**Data set: Young's modulus, lattice parameter a and bulk modulus of crystals of space group P3_121**

For 7 crystals of space group P3_121, we report the Young's modulus, lattice parameter a and bulk modulus as obtained from calculations with PBE, run in VASP. The mean atomic mass is included for reference and comes from the formula, not from the calculations.

| crystal | Young's modulus (GPa) | a (Å) | bulk modulus (GPa) | mean atomic mass (u) |
|---|---|---|---|---|
| S | 9.3 | 5.170 | 6.2 | 32 |
| SiO2 | 89.6 | 5.029 | 34.4 | 20 |
| TiO2 | 41.2 | 5.756 | 68.6 | 27 |
| Te | 35.6 | 4.516 | 20.7 | 128 |
| HgO | 24.5 | 3.776 | 18.1 | 108 |
| GeO2 | 63.5 | 5.088 | 37.5 | 35 |
| HgTe | 17.1 | 4.740 | 9.7 | 164 |

The bulk moduli and Young's moduli in the table broadly rise together, so that a crystal with a higher bulk modulus usually also has a higher Young's modulus. An example that runs the other way is TiO2, whose bulk modulus of 68.6 GPa is higher than the 34.4 GPa of SiO2, while its Young's modulus, 41.2 GPa, is lower than the 89.6 GPa found for SiO2.